# Crystals that contain caesium: band gaps

The table covers 9 crystals that contain caesium. Their band gaps were not measured but calculated, using PBEsol as implemented in CP2K. Relaxed structures were taken from prior r2SCAN calculations. No calculation was needed for the mean atomic mass, which followed from the formula.

```
crystal       structure  band gap (eV)  mean atomic mass (u)
CsPt2S3            R-3m          1.247                103.21
Cs2TaNbO6         Fm-3m          1.557                 63.57
Cs2PdI6          I4/mmm          0.475                125.96
CsFeS2             Immm          0.761                 63.22
Cs2InAgClF5        I4mm          1.790                 61.90
Cs2InAgCl2F4     I4/mmm          1.972                 63.54
Cs2LiInCl6         R-3m          3.150                 60.03
Cs2O               Pnma          1.532                 93.94
Cs2Sr8Si3S5        Fmm2          0.000                 67.30
```

The band gap ranged from 0.000 eV for Cs2Sr8Si3S5 to 3.150 eV for Cs2LiInCl6. A larger band gap tended to go with a lower mean atomic mass in this table. Not every pair followed it. CsPt2S3 had a larger band gap than Cs2Sr8Si3S5 (1.247 eV against 0.000 eV), but a mean atomic mass of 103.21 u, which was higher than the 67.30 u of Cs2Sr8Si3S5. The 3 crystals that contain indium averaged 2.304 eV in band gap, while all other crystals averaged 0.929 eV. The band gap was about the same for Cs2TaNbO6 (1.557 eV) and Cs2O (1.532 eV), while the mean atomic mass was not: 63.57 u for Cs2TaNbO6, 93.94 u for Cs2O.